## A table of minimum direct gaps for crystals with the wurtzite structure

This table gives calculated minimum direct gaps for 10 crystals with the wurtzite structure. The calculations used G0W0@PBE and were run in ABINIT. Before the calculations, each structure was relaxed with PBEsol. The mean atomic mass is set by the formula alone, not by the calculations.

```
crystal  minimum direct gap (eV)  mean atomic mass (u)
BeO                        10.37                 12.51
MgO                         5.68                 20.15
LiCl                        8.92                 21.20
LiBr                        7.35                 43.42
BeSe                        5.36                 43.99
SnC                         1.50                 65.36
ZnSe                        2.17                 72.18
SiSn                        0.58                 73.40
MgTe                        3.74                 75.95
CdTe                        1.53                120.00
```

Of all entries, BeO has the largest minimum direct gap (10.37 eV) and SiSn the smallest minimum direct gap (0.58 eV). The mean atomic mass mostly goes down as the minimum direct gap goes up. MgTe and SnC go against this. MgTe has the larger minimum direct gap (3.74 eV against 1.50 eV), yet its mean atomic mass is higher (75.95 u against 65.36 u).